**Mean nearest-neighbour distance and density for crystals that contain copper**

For 8 crystals that contain copper, mean nearest-neighbour distance and density were calculated with PBE, using GPAW. Mean atomic masses come from the formulas, not from the calculations.

```
crystal             mean nearest-neighbour distance (Å)  density (g/cm³)  mean atomic mass (u)
CuPtIr (P3m1)                                    2.6553            17.59                150.28
CuPt (Cmmm)                                      2.6181            15.06                129.31
In2Cu3Au3Sn (P3m1)                               2.6644            10.64                125.54
Cu4SeS (Amm2)                                    2.2738             5.65                 60.87
CsCuBr3 (P6_3/mmc)                               2.8632             4.45                 87.23
MgCu2S2 (P-4m2)                                  2.4350             4.04                 43.10
TiAl4Cu (P4/nmm)                                 2.5893             3.32                 36.56
Li3Cu (Cu3Au type)                               2.7937             2.27                 21.09
```

Of all crystals here, CsCuBr3 has the largest mean nearest-neighbour distance and Cu4SeS the smallest. No clear trend links the mean atomic mass to the mean nearest-neighbour distance in these crystals.

Measured volumes are usually slightly smaller than those from PBE, and measured densities correspondingly slightly higher.